Computed volume per atom and elastic constant C13 for crystals that contain carbon

Calculated values of volume per atom and elastic constant C13 for 8 crystals that contain carbon are collected in the table. The calculations used PBEsol in the unnamed code.

| crystal | structure | volume per atom (Å³) | C13 (GPa) |
|---|---|---|---|
| CsTi2PC | P4mm | 23.762 | 16.3 |
| Mn2FeP6C6 | P-31m | 16.557 | 79.6 |
| TiV3Al2C2 | P3m1 | 12.109 | 96.4 |
| ZrNb2CN2 | I4/mmm | 11.168 | 111.5 |
| TaVC2 | R3m | 12.399 | 163.4 |
| Zr3NbC2N2 | R-3m | 11.816 | 171.8 |
| Zr2MoC2N | P3m1 | 11.584 | 177.0 |
| CrMo3C2N2 | P-6m2 | 9.530 | 202.7 |

The elastic constant C13 and the volume per atom tend to move in opposite directions: a crystal whose elastic constant C13 is higher usually has a smaller volume per atom. Against the trend, the volume per atom of Zr3NbC2N2 (11.816 Å³) is larger than that of ZrNb2CN2 (11.168 Å³), even though the elastic constant C13 of Zr3NbC2N2 is higher, 171.8 GPa against 111.5 GPa. With 23.762 Å³, CsTi2PC has the largest volume per atom in the table, while CrMo3C2N2 has the smallest, 9.530 Å³.